**Crystals that contain aluminium: minimum optical phonon frequency and maximum zone-centre phonon frequency without LO shift**

We ran PET-OMAD-S calculations in UPET 0.3.1 for 8 crystals that contain aluminium. The table shows the resulting minimum optical phonon frequency and maximum zone-centre phonon frequency without LO shift. The mean atomic mass does not come from the calculations. You can get it from the formula alone.

| crystal | structure | min. optical phonon at Γ (cm⁻¹) | max. phonon at Γ, no LO shift (cm⁻¹) | mean atomic mass (u) |
|---|---|---|---|---|
| Al2W3Mo3 | R32 | 126.99 | 346 | 111.7 |
| Al4Sb3P | P-43m | 67.27 | 362 | 63.0 |
| YAlIn2N4 | P2/m | -110.77 | 627 | 50.2 |
| AlBAs2 | P-4m2 | 111.17 | 595 | 46.9 |
| Y2Al3Ga3N8 | Pm | 93.86 | 846 | 36.2 |
| SrAl2C2 | P-3m1 | 142.32 | 543 | 33.1 |
| Sc3Al2N5 | Immm | 113.44 | 700 | 25.9 |
| ScAlN2 | P-6m2 | 87.43 | 673 | 25.0 |

Y2Al3Ga3N8 has the highest maximum zone-centre phonon frequency without LO shift in the table, with 846 cm⁻¹. Al2W3Mo3 has the lowest maximum zone-centre phonon frequency without LO shift, with 346 cm⁻¹. Compare the mean atomic mass and maximum zone-centre phonon frequency without LO shift columns. Mostly, where the mean atomic mass is higher, the maximum zone-centre phonon frequency without LO shift is lower. The trend is not strict. For YAlIn2N4 the mean atomic mass is 50.2 u, for SrAl2C2 it is 33.1 u. So YAlIn2N4 has the higher mean atomic mass. But the maximum zone-centre phonon frequency without LO shift of YAlIn2N4 (627 cm⁻¹) is higher than that of SrAl2C2 (543 cm⁻¹). The mean maximum zone-centre phonon frequency without LO shift is 712 cm⁻¹ for the 4 crystals that contain nitrogen. It is 462 cm⁻¹ for the remaining crystals. Negative entries in the phonon table are imaginary frequencies. If one appears, the structure is not stable as given.